### Computed ionisation energy, electron affinity and band gap of films with (110) faces that contain selenium

Calculations with HSE06 in VASP 6.6.1 supplied the ionisation energy, electron affinity and band gap of the 11 films with (110) faces that contain selenium shown in the table. The geometries used here come from an earlier relaxation with PBE.

| crystal | crystal structure | film | ionisation energy (eV) | electron affinity (eV) | band gap (eV) |
|---|---|---|---|---|---|
| CaSe(110) | rock salt | 6.3 Å | 4.52 | 2.5 | 1.98 |
| PbSe(110) | rock salt | 13.2 Å | 5.09 | 3.6 | 1.50 |
| ZnSe2(110) | Pa-3 | 6.7 Å | 5.64 | 4.0 | 1.65 |
| InCuSe2(110) | I-42d | 8.3 Å | 5.71 | 4.2 | 1.49 |
| HgSe(110) | zinc blende | 8.9 Å | 5.87 | 4.6 | 1.27 |
| InAgSe2(110) | I-42d | 8.8 Å | 6.24 | 4.4 | 1.87 |
| ZnSe(110) | – | 12 Å, Se at the surface | 6.35 | 3.7 | 2.69 |
| Zn3Se2S(110) | – | 12 Å, S at the surface | 6.38 | 3.7 | 2.66 |
| AlAgSe2(110) | I-42d | 10.7 Å | 6.46 | 3.9 | 2.59 |
| GeSe2(110) | I-42d | 10.7 Å | 6.81 | 4.5 | 2.34 |
| Si7Se2S12(110) | – | 14 Å, Se at the surface | 7.03 | 3.9 | 3.10 |

Where the band gap is larger, the ionisation energy is usually higher too. CaSe(110) has a larger band gap than HgSe(110) (1.98 eV against 1.27 eV), yet its ionisation energy is lower, at 4.52 eV against 5.87 eV. The ionisation energy ranges from 4.52 eV for CaSe(110) to 7.03 eV for Si7Se2S12(110).